### Calculated volume per atom, formation energy and band gap: crystals that contain oxygen

Each row is one of 7 crystals that contain oxygen, with its volume per atom, formation energy and band gap as calculated with rev-vdW-DF2 in VASP.

```
crystal                    volume per atom (Å³)  formation energy (eV/atom)  band gap (eV)
LaScO3 (cubic perovskite)                  13.3                      −3.599           2.84
MgTi2GeO6 (R3)                             11.1                      −2.771           1.64
CrMo3O12 (Pm)                              12.5                      −1.967           1.01
MnBiO3 (R3m)                               12.5                      −1.576           0.00
ZnSnO2 (Pmm2)                              16.9                      −1.282           1.25
CrTeO6 (Pmn2_1)                            11.4                      −1.139           0.00
CoI2O8 (R-3)                               14.4                      −0.353           0.00
```

Of all the crystals here, CoI2O8 gives the highest formation energy, −0.353 eV/atom, and LaScO3 the lowest formation energy, −3.599 eV/atom. Broadly, crystals with a higher formation energy have a smaller band gap, though not every pair follows this. One exception is ZnSnO2 against CrMo3O12: ZnSnO2 has the higher formation energy (−1.282 eV/atom against −1.967 eV/atom), yet its band gap is larger, 1.25 eV against 1.01 eV.